We consider 8 point defects in crystals that contain nickel. Their change in volume per atom and distance to the site's neighbours, given in the table, are results of MEAM calculations carried out in LAMMPS 22 Jul 2025.

| crystal | crystal structure | defect | change in volume (%) | mean distance to neighbours (Å) |
|---|---|---|---|---|
| MnCo4Ni3 | P-4m2 | 12.5% Fe | 0.572 | 2.5160 |
| Ni | fcc | 3.7% Mn | 0.515 | 2.5037 |
| FeNi6 | R-3m | 4.17% Mn | 0.439 | 2.5208 |
| Fe2Ni | I4/mmm | 25% Cr, −2% biaxial strain in the (001) plane | 0.366 | 2.5299 |
| Fe2CoNi2 | Cm | 16.7% Mn | 0.118 | 2.5317 |
| MnFe2Ni9 | P4/mmm | 11.1% Co | 0.017 | 2.5154 |
| MnNi3 | Cu3Au type | Cr-doped, cell of 32 atoms | -0.186 | 2.5138 |
| MnFe3Ni4 | I4/mmm | 16.7% Cr | -0.202 | 2.5264 |

The change in volume per atom is largest for MnCo4Ni3 with 12.5% Fe, which reaches 0.572 %, and smallest for MnFe3Ni4 with 16.7% Cr, which has -0.202 %. No consistent connection between the change in volume per atom and the distance to the site's neighbours can be discerned in these data. If we separate the 4 crystals that contain manganese from the rest, we find a mean change in volume per atom of 0.050 % for them and of 0.359 % for the others.